**Density, band gap and lattice parameter a of crystals with the spinel structure that contain oxygen**

For 6 crystals with the spinel structure that contain oxygen, density, band gap and lattice parameter a were calculated with PW91, using GPAW. The mean atomic mass follows directly from the composition and was not calculated. With PW91, volumes usually come out slightly too large, which makes densities slightly too low.

| crystal | density (g/cm³) | band gap (eV) | mean atomic mass (u) | a (Å) |
|---|---|---|---|---|
| In2CdO4 | 6.733 | 0.952 | 58.01 | 9.29 |
| Ga2CdO4 | 6.278 | 1.571 | 45.12 | 8.74 |
| ZnGa2O4 | 5.882 | 2.289 | 38.40 | 8.47 |
| Sc2CdO4 | 4.782 | 2.822 | 38.05 | 9.04 |
| CdAl2O4 | 5.050 | 2.708 | 32.91 | 8.46 |
| MgGa2O4 | 4.975 | 3.131 | 32.54 | 8.47 |

Where the band gap is larger, the mean atomic mass is usually lower. An exception: Sc2CdO4 has a larger band gap than CdAl2O4 (2.822 eV against 2.708 eV), while its mean atomic mass is higher (38.05 u against 32.91 u). Band gap ranges from 0.952 eV for In2CdO4 to 3.131 eV for MgGa2O4.